# A table of lattice parameter a, elastic constant C11, Fermi velocity and elastic constant C33 for crystals of the NiAs type

Calculations with r2SCAN in the unnamed code supply the lattice parameter a, elastic constant C11, Fermi velocity and elastic constant C33 of 7 crystals of the NiAs type, which the following table sets side by side.

```
crystal   a (Å)  C11 (GPa)  mean Fermi velocity (×10⁵ m/s)  C33 (GPa)
TiAl     2.8837        150                             3.2      236.9
ScS      3.6172        168                             3.9      201.7
AlAg     2.9255        140                             8.6      198.3
NbC      3.1115        565                             4.5      596.9
MoN      2.8457        585                             7.2      598.4
AuSn     4.3575        108                            11.9      157.1
SiSn     3.8745         93                            10.9      120.4
```

Where the elastic constant C33 is higher, the elastic constant C11 tends to be higher too. The trend does not hold for TiAl and ScS. The elastic constant C33 of TiAl (236.9 GPa) exceeds that of ScS (201.7 GPa), while the elastic constant C11 of TiAl (150 GPa) is lower than the 168 GPa of ScS.